**Calculated product of resistivity and mean free path and density of states near the Fermi level of crystals of two elements**

This table collects calculated product of resistivity and mean free path and density of states near the Fermi level for 14 crystals of two elements, obtained with LDA in FLEUR. The crystal structures had been relaxed beforehand with a different method, PBEsol. The mean atomic mass is given by the composition and needs no calculation.

<table>
<tr><th>crystal</th><th>resistivity × mean free path (×10⁻¹⁶ Ω m²)</th><th>DOS within 0.2 eV of the Fermi level (states/eV per atom)</th><th>mean atomic mass (u)</th></tr>
<tr><td>AgAu (P4/mmm)</td><td>9.384</td><td>0.3</td><td>152.42</td></tr>
<tr><td>CuIr (WC type)</td><td>6.362</td><td>1.2</td><td>127.88</td></tr>
<tr><td>NiW (P4/mmm)</td><td>6.398</td><td>0.9</td><td>121.27</td></tr>
<tr><td>InPd (CsCl type)</td><td>8.704</td><td>0.4</td><td>110.62</td></tr>
<tr><td>BaZn (CsCl type)</td><td>12.864</td><td>0.7</td><td>101.36</td></tr>
<tr><td>WC (WC type)</td><td>24.281</td><td>0.1</td><td>97.93</td></tr>
<tr><td>HfC (rock salt)</td><td>27.094</td><td>0.1</td><td>95.25</td></tr>
<tr><td>NbMo (CsCl type)</td><td>6.173</td><td>0.6</td><td>94.43</td></tr>
<tr><td>CuPd (CsCl type)</td><td>8.587</td><td>0.7</td><td>84.98</td></tr>
<tr><td>ScRu (CsCl type)</td><td>6.261</td><td>0.9</td><td>73.01</td></tr>
<tr><td>TiMo (CsCl type)</td><td>3.656</td><td>1.7</td><td>71.91</td></tr>
<tr><td>MgPd (CsCl type)</td><td>8.011</td><td>0.4</td><td>65.36</td></tr>
<tr><td>ScAs (rock salt)</td><td>37.471</td><td>0.1</td><td>59.94</td></tr>
<tr><td>AlNi (CsCl type)</td><td>7.220</td><td>0.4</td><td>42.84</td></tr>
</table>

A higher density of states near the Fermi level mostly goes with a smaller product of resistivity and mean free path in this table. BaZn and MgPd are one exception to this tendency: BaZn has the higher density of states near the Fermi level (0.7 states/eV per atom against 0.4 states/eV per atom), yet its product of resistivity and mean free path is larger (12.864 ×10⁻¹⁶ Ω m² against 8.011 ×10⁻¹⁶ Ω m²).